## Density, mean nearest-neighbour distance and lattice parameter c of crystals of space group R-3m

Below are density, mean nearest-neighbour distance and lattice parameter c of 6 crystals of space group R-3m. All values were calculated with B1WC using VASP.

```
crystal  density (g/cm³)  mean nearest-neighbour distance (Å)   c (Å)
AlAgO2             6.416                                1.952  18.192
Sn2SeS3            4.823                                2.579  17.793
Sn2TeS3            5.051                                2.621  17.722
MgZrN2             5.305                                2.223  15.273
MgHfN2             8.748                                2.201  15.229
MgTiN2             4.352                                2.093  14.847
```

AlAgO2 has the largest lattice parameter c in the table, 18.192 Å, and MgTiN2 the smallest, 14.847 Å. Knowing the density of an entry says little about its lattice parameter c in this table. Replacing one element by its heavier group neighbours gives no steady trend in lattice parameter c: MgTiN2 14.847 Å, MgZrN2 15.273 Å, MgHfN2 15.229 Å. Averaged over the 3 crystals that contain magnesium, the lattice parameter c is 15.116 Å. The remaining entries average 17.902 Å.